For 7 films that contain gallium I calculated minimum direct gap and ionisation energy with PW91. The runs were done in VASP, and the results are in the table. Geometries come from an earlier relaxation with PBE.

```
crystal          crystal structure    film  minimum direct gap (eV)  ionisation energy (eV)
Ga2O3(100)                    C2/m  12.1 Å                     2.01                     7.1
GaAlAs2(100)                Pmn2_1   8.1 Å                     1.73                     5.4
GaAgSe2(110)                 I-42d   8.6 Å                     1.33                     5.7
Ga2CS(11-20)                   R3m   7.0 Å                     1.11                     5.2
GaIn5P6(10-10)                P31m  18.7 Å                     0.96                     5.2
Ga3AlAs4(010)                   Cm  10.2 Å                     0.95                     5.1
GaInSbAs(11-20)                R3m   6.6 Å                     0.48                     4.8
```

Minimum direct gap tends to follow ionisation energy: the entries with a higher ionisation energy mostly show a larger minimum direct gap. GaAgSe2(110) and GaAlAs2(100) do not fit the tendency. The ionisation energy of GaAgSe2(110) is higher (5.7 eV against 5.4 eV), while its minimum direct gap is smaller (1.33 eV against 1.73 eV). The largest minimum direct gap in the table belongs to Ga2O3(100) (2.01 eV), the smallest to GaInSbAs(11-20) (0.48 eV).